### Table of band gap, mean nearest-neighbour distance and lattice parameter c for crystals of space group I-42m

Below are band gap, mean nearest-neighbour distance and lattice parameter c of 8 crystals of space group I-42m. All values were calculated in GPAW 26.7.0 with WC.

| crystal | band gap (eV) | mean nearest-neighbour distance (Å) | c (Å) |
|---|---|---|---|
| In4As3P | 0.000 | 2.5827 | 12.0520 |
| Ga4As3P | 0.643 | 2.4145 | 11.2708 |
| Al4As3P | 1.239 | 2.4107 | 11.2552 |
| Ga2CdSiAs4 | 0.295 | 2.4239 | 11.2137 |
| AgAu2PSe4 | 0.000 | 2.4013 | 11.2120 |
| CdCu2GeSe4 | 0.000 | 2.4246 | 11.0479 |
| Li2AgPSe4 | 1.175 | 2.3487 | 10.8903 |
| CdCu2SiSe4 | 0.308 | 2.3761 | 10.8707 |

In4As3P has the largest mean nearest-neighbour distance (2.5827 Å), Li2AgPSe4 the smallest mean nearest-neighbour distance (2.3487 Å). Mean nearest-neighbour distance and lattice parameter c tend to rise together. Compared with Al4As3P, CdCu2GeSe4 has the larger mean nearest-neighbour distance (2.4246 Å against 2.4107 Å), yet its lattice parameter c of 11.0479 Å is smaller than the 11.2552 Å of Al4As3P. The series Al4As3P 2.4107 Å, Ga4As3P 2.4145 Å, In4As3P 2.5827 Å changes one element down a group, and the mean nearest-neighbour distance grows with each step.